Calculated gap between filled and empty levels and change in volume per atom for point defects in crystals that contain tantalum

We calculated gap between filled and empty levels and change in volume per atom for 15 point defects in crystals that contain tantalum with HSE06 in the unnamed code, and the results are collected in the table below.

| crystal | crystal structure | defect | gap between filled and empty levels (eV) | change in volume (%) |
|---|---|---|---|---|
| TaBiO4 | P-1 | Hf-doped, cell of 24 atoms | 0.831 | -0.97 |
| Ta3N5 | Cmcm | Ru-doped, cell of 48 atoms | 1.437 | -0.42 |
| ScTaO4 | P2/c | Re-doped, cell of 24 atoms | 1.801 | -0.32 |
| LiTaO3 | R3c | Sb-doped, cell of 70 atoms | 5.454 | -0.24 |
| LaTaO4 | Cmc2_1 | Nb-doped, cell of 24 atoms | 4.812 | -0.15 |
| CaTa4O11 | P6_322 | Nb-doped, cell of 32 atoms | 4.933 | -0.03 |
| Ta2O5 | Cmmm | 2% Se | 2.375 | 0.32 |
| Y3TaO7 | Cmcm | La-doped, cell of 44 atoms | 5.241 | 1.11 |
| TaAs | I4_1md | Pb-doped, cell of 36 atoms | 0.000 | 1.69 |
| Li7TaO6 | R3 | Na-doped, cell of 28 atoms | 6.085 | 3.63 |
| MgTa2O6 | P4_2/mnm | Se-doped, cell of 36 atoms | 3.495 | 3.97 |
| Ba2LaTaO6 | R-3 | Se-doped, cell of 30 atoms | 3.703 | 4.68 |
| YTaO4 | P2/c | 3.12% Se | 4.637 | 5.60 |
| TaGaO4 | P2/c | Se-doped, cell of 24 atoms | 3.071 | 6.55 |
| Ba5Ta4O15 | P-3m1 | Br-doped, cell of 24 atoms | 0.000 | 7.68 |

Of all the crystals listed, Br-doped Ba5Ta4O15 has the largest change in volume per atom (7.68 %) and Hf-doped TaBiO4 the smallest (-0.97 %). We could not find any clear link between gap between filled and empty levels and change in volume per atom in these results.